# Densities of states near the Fermi level: calculated values for crystals that contain cobalt

For 6 crystals that contain cobalt, the densities of states near the Fermi level were calculated with HSE12s in the unnamed code. The results are listed in the table below. Unlike the calculated properties, the mean atomic mass requires nothing beyond the formula.

```
crystal              mean atomic mass (u)  DOS within 0.2 eV of the Fermi level (states/eV per atom)
CoMo (CsCl type)                    77.44                                                      0.588
CoW (CsCl type)                    121.39                                                      0.467
Al4Co2AgRu (I4/mmm)                 54.34                                                      0.191
FeCo (CsCl type)                    57.39                                                      0.155
Al4Co2RhRu (I4/mmm)                 53.72                                                      0.140
CoPdO2 (R-3m)                       49.34                                                      0.071
```

The density of states near the Fermi level is highest for CoMo (0.588 states/eV per atom) and lowest for CoPdO2 (0.071 states/eV per atom). There is a general tendency for the density of states near the Fermi level to be higher where the mean atomic mass is higher. Compare CoW (mean atomic mass 121.39 u, density of states near the Fermi level 0.467 states/eV per atom) with CoMo (mean atomic mass 77.44 u, density of states near the Fermi level 0.588 states/eV per atom). The mean atomic mass is higher for CoW, but the density of states near the Fermi level is lower, contrary to the tendency.